Each row below is one of 6 sheets that contain sulfur, with its mean nearest-neighbour distance, effective electron mass and band gap as calculated by VASP 6.6.1 using PBEsol.

| crystal | mean nearest-neighbour distance (Å) | electron mass (mₑ) | band gap (eV) |
|---|---|---|---|
| As2Te2S | 2.71 | 0.1 | 0.709 |
| Sb2Te2S | 2.89 | 0.1 | 0.824 |
| SnBiSbS4 | 2.76 | 0.2 | 0.575 |
| Al3GaIn4Se2S6 | 2.36 | 0.3 | 2.155 |
| Al2GaIn3S6 | 2.41 | 0.5 | 2.120 |
| Ta2BiPS4O4 | 2.06 | 0.6 | 2.295 |

At the upper end of the band gap range is Ta2BiPS4O4, with 2.295 eV. At the lower end is SnBiSbS4, with 0.575 eV. The mean nearest-neighbour distance mostly runs against the band gap: when the band gap is larger, the mean nearest-neighbour distance is usually smaller. An example that goes the other way: the band gap of Sb2Te2S (0.824 eV) is larger than that of As2Te2S (0.709 eV), and still Sb2Te2S has a larger mean nearest-neighbour distance, 2.89 Å compared with 2.71 Å.